Calculated density and volume per atom of crystals that contain mercury

For 17 crystals that contain mercury, we collect here the density and volume per atom as calculated with WC using SIESTA 5.4.2. Note on the columns: the mean atomic mass is derived from the formula, not from the calculations.

```
crystal     structure  density (g/cm³)  volume per atom (Å³)  mean atomic mass (u)
Mg5HgSe2S4       P3m1            3.410                  24.7                    51
Ga2HgS4           I-4            4.932                  22.5                    67
Cu2HgSnS4         I-4            5.637                  21.2                    72
ZnCd2HgS4          Pm            5.533                  23.2                    77
HgSnCO            R3m            8.765                  16.4                    87
Cd3HgSeS3        P3m1            5.695                  26.0                    89
Ga2HgSe4          I-4            5.990                  26.0                    94
ZnHgSeS          P3m1            6.378                  24.5                    94
Mg2HgTe2Se       P3m1            5.061                  31.9                    97
Cu2HgSiTe4      I-42m            6.419                  28.0                   108
Ga2HgTe4          I-4            6.312                  32.0                   121
Hg2SeS          P-4m2            7.633                  27.9                   128
Cd3Hg2Te5         R3m            6.609                  34.6                   138
YHg         CsCl type            9.986                  24.1                   145
Hg2TeSe          P3m1            7.837                  32.2                   152
Hg3Te2Se        I-4m2            7.708                  33.6                   156
Hg3Te2Se         C222            7.710                  33.6                   156
```

Looking down the table, the crystals with a higher mean atomic mass mostly show a larger volume per atom as well. Still, there are departures from the trend, such as YHg and Mg2HgTe2Se. Here YHg has the higher mean atomic mass, at 145 u against 97 u, while its volume per atom is smaller, at 24.1 Å³ against 31.9 Å³. HgSnCO and Mg5HgSe2S4 also go against the tendency. With 87 u, HgSnCO has the higher mean atomic mass of the two (Mg5HgSe2S4: 51 u), but its volume per atom of 16.4 Å³ is smaller than the 24.7 Å³ found for Mg5HgSe2S4. Down the group, the volume per atom increases step by step: Ga2HgS4 22.5 Å³, Ga2HgSe4 26.0 Å³, Ga2HgTe4 32.0 Å³. The largest volume per atom in the table belongs to Cd3Hg2Te5 (34.6 Å³), and the smallest to HgSnCO (16.4 Å³). Splitting the table helps here: the 7 crystals that contain tellurium average 32.3 Å³ in volume per atom, the remaining ones 23.6 Å³.